The band gaps of crystals with the rock-salt structure

Calculations with TASK in GPAW give the band gaps of the 8 crystals with the rock-salt structure collected in the table. The geometries were not relaxed with the method used here but beforehand with r2SCAN. The mean atomic mass follows from the formula of each crystal and is not among the calculated results.

| crystal | band gap (eV) | mean atomic mass (u) |
|---|---|---|
| LiCl | 9.45 | 21.2 |
| GaN | 1.72 | 41.9 |
| SnO | 0.00 | 67.4 |
| KCl | 8.76 | 37.3 |
| RbCl | 8.46 | 60.5 |
| MgSe | 4.12 | 51.6 |
| PbSe | 1.35 | 143.1 |
| NaCl | 8.80 | 29.2 |

As a rule, though not always, the crystals whose band gap is larger are those whose mean atomic mass is lower. The tendency has exceptions. One is RbCl, which has a larger band gap than GaN (8.46 eV against 1.72 eV) but a mean atomic mass of 60.5 u, higher than the 41.9 u of GaN. Among the crystals listed, 4 contain chlorine. Their band gap averages 8.87 eV, compared with 1.80 eV for the others.